The following 6 crystals of space group P6_3/mmc that contain carbon were calculated with r2SCAN. The program was the unnamed code. The table shows their maximum zone-centre phonon frequency without LO shift, lattice parameter a and band gap.

| crystal | max. phonon at Γ, no LO shift (cm⁻¹) | a (Å) | band gap (eV) |
|---|---|---|---|
| ScTl3C3 | 522 | 3.7420 | 0.00 |
| LuIn3C3 | 619 | 3.6915 | 0.48 |
| ScIn3C3 | 645 | 3.6582 | 0.62 |
| ScGa3C3 | 700 | 3.3681 | 0.62 |
| ScAl3C3 | 830 | 3.3460 | 0.29 |
| C | 1328 | 2.5032 | 3.60 |

The maximum zone-centre phonon frequency without LO shift spans a range from 522 cm⁻¹ for ScTl3C3 to 1328 cm⁻¹ for C. The ranking by lattice parameter a is the exact reverse of the ranking by maximum zone-centre phonon frequency without LO shift. The series ScAl3C3 830 cm⁻¹, ScGa3C3 700 cm⁻¹, ScIn3C3 645 cm⁻¹, ScTl3C3 522 cm⁻¹ follows one group downwards. At each step the maximum zone-centre phonon frequency without LO shift becomes smaller.